Listed below are 9 crystals that contain selenium together with their band gaps, as calculated with G0W0@PBE using VASP. Before these calculations, all structures were relaxed with LDA. Unlike the other columns, the mean atomic mass is obtained from the formula rather than from the calculations.

```
crystal     structure  band gap (eV)  mean atomic mass (u)
PbSe        rock salt           0.49                 143.1
InTlSe2        I4/mcm           0.94                 119.3
BaSe        rock salt           3.11                 108.2
K2PtSeS          Pmmm           2.38                  76.9
ZnSe      zinc blende           2.63                  72.2
Mg4Te3Se         P3m1           3.35                  69.9
Zn2SeS          P-4m2           2.77                  60.4
Be2TeSe            Cm           2.93                  56.1
Mg3SeS2          P3m1           4.50                  36.0
```

With 4.50 eV, the band gap of Mg3SeS2 is the largest in the table. That of PbSe, 0.49 eV, is the smallest. A crystal with a higher mean atomic mass usually has a smaller band gap, with some exceptions. The trend does not hold for BaSe and ZnSe. Although the mean atomic mass of BaSe is higher, at 108.2 u compared with 72.2 u, its band gap is larger: 3.11 eV against 2.63 eV.